The table below gives the density of states near the Fermi level, mean nearest-neighbour distance, work function and surface energy for 15 films that contain silicon. All values were obtained from PBE calculations carried out in VASP.

| crystal | crystal structure | film | DOS within 0.2 eV of the Fermi level (states/eV per atom) | mean nearest-neighbour distance (Å) | work function (eV) | surface energy (J/m²) |
|---|---|---|---|---|---|---|
| NiPtSi2(100) | Pmn2_1 | 10.6 Å | 0.4 | 2.3284 | 4.871 | 1.57 |
| CoIrSi4(11-20) | R-3m | 7.8 Å | 0.5 | 2.3179 | 4.867 | 1.45 |
| CoPdSi2(001) | P2_1 | 4.7 Å | 0.6 | 2.3511 | 4.709 | 0.92 |
| WSiC2(11-20) | P6_3mc | 4.7 Å | 0.3 | 1.8815 | 4.656 | 1.97 |
| HfTiSi2Ge2(110) | F222 | 6.5 Å | 0.5 | 2.5279 | 4.552 | 1.48 |
| WSi2(001) | I4/mmm | 7.8 Å | 0.6 | 2.5648 | 4.542 | 2.43 |
| CoNiSi4(100) | P4/nmm | 3.8 Å | 0.5 | 2.2636 | 4.522 | 1.47 |
| SiPb(10-10) | wurtzite | 15.3 Å | 0.1 | 2.6991 | 4.397 | 0.50 |
| TiNiSi(100) | P4/nmm | 7.2 Å | 1.1 | 2.4016 | 4.254 | 2.39 |
| ZrNiSi2(100) | Pmn2_1 | 9.7 Å | 0.4 | 2.4406 | 4.059 | 1.33 |
| TaNbSi2(010) | Amm2 | 8.2 Å | 0.5 | 2.6008 | 4.047 | 2.09 |
| ZrHfSi2(010) | Pmc2_1 | 5.3 Å | 1.1 | 2.5664 | 3.966 | 2.26 |
| TiSiGe(001) | C2/c | 10.9 Å | 0.7 | 2.5676 | 3.920 | 1.66 |
| HfTiSi4(110) | F222 | 4.3 Å | 0.5 | 2.4720 | 3.608 | 1.85 |
| LaSi(010) | Pnma | 6.0 Å | 1.1 | 2.7746 | 3.001 | 0.91 |

The mean nearest-neighbour distance ranges from 1.8815 Å for WSiC2(11-20) to 2.7746 Å for LaSi(010). For the majority of entries, a crystal whose work function is larger than that of another has a smaller mean nearest-neighbour distance. This trend is not without exceptions. SiPb(10-10) has a larger work function than HfTiSi4(110) (4.397 eV against 3.608 eV), yet its mean nearest-neighbour distance is larger (2.6991 Å against 2.4720 Å).